What follows is a table of maximum atomic spin moment and density of states near the Fermi level for 14 crystals that contain calcium, computed with PBE in VASP.

| crystal | structure | max. spin moment of an atom (μB) | DOS within 0.2 eV of the Fermi level (states/eV per atom) |
|---|---|---|---|
| CaMn5Ir2 | Amm2 | 3.6 | 1.04 |
| CaRu2PbO6 | Imm2 | 1.1 | 0.62 |
| CaRu2SnO6 | R32 | 0.9 | 0.61 |
| CaMnSe3 | I4/mcm | 3.0 | 0.33 |
| CaHfFe2O6 | R32 | 2.7 | 0.49 |
| Ca2ZrRuO6 | C2/m | 1.4 | 0.31 |
| BaCaRu2O6 | I-42m | 1.3 | 0.43 |
| Ca2VTeO6 | C2/m | 1.0 | 0.45 |
| CaVO3 | cubic perovskite | 0.0 | 0.32 |
| Ca2NbFeO6 | Pmm2 | 3.4 | 0.21 |
| SrCaRu2O6 | Fm-3m | 1.2 | 0.46 |
| SrCaTiFeO6 | F-43m | 1.6 | 0.32 |
| CaRu2PbO6 | P4/mmm | 1.3 | 0.44 |
| CaMnSi | P4/nmm | 2.1 | 0.73 |

There is no clear pattern linking the maximum atomic spin moment to the density of states near the Fermi level in these data. The 11 crystals that contain oxygen have a mean density of states near the Fermi level of 0.42 states/eV per atom, the others one of 0.70 states/eV per atom. The density of states near the Fermi level is highest for CaMn5Ir2 (1.04 states/eV per atom) and lowest for Ca2NbFeO6 (0.21 states/eV per atom).